**Band gap and Debye temperature for a set of crystals that contain niobium**

This table summarises the band gap and Debye temperature of 6 crystals that contain niobium. The values are not measured but were calculated with r2SCAN+D3(BJ) in the unnamed plane-wave code.

```
crystal    structure  band gap (eV)  elastic Debye temperature (K)
TiNbPC        P4/mmm            0.0                            680
TiNbAsC       P4/mmm            0.0                            565
TiNbCN        P4/mmm            0.0                            855
Sr3LiNbO6       R-3c            3.9                            453
NaNbO3           R-3            4.6                            463
Na2TaNbO6         R3            4.8                            414
```

- The Debye temperature is highest for TiNbCN, at 855 K, and lowest for Na2TaNbO6, at 414 K.
- As a rule, though with some exceptions, the crystals with a larger band gap are those with a lower Debye temperature.
- One departure concerns NaNbO3 and Sr3LiNbO6. With a band gap of 4.6 eV, NaNbO3 exceeds Sr3LiNbO6 (3.9 eV), while its Debye temperature, at 463 K, is higher than that of Sr3LiNbO6, at 453 K.
- The mean Debye temperature is 443 K among the 3 crystals that contain oxygen and 700 K among those that do not.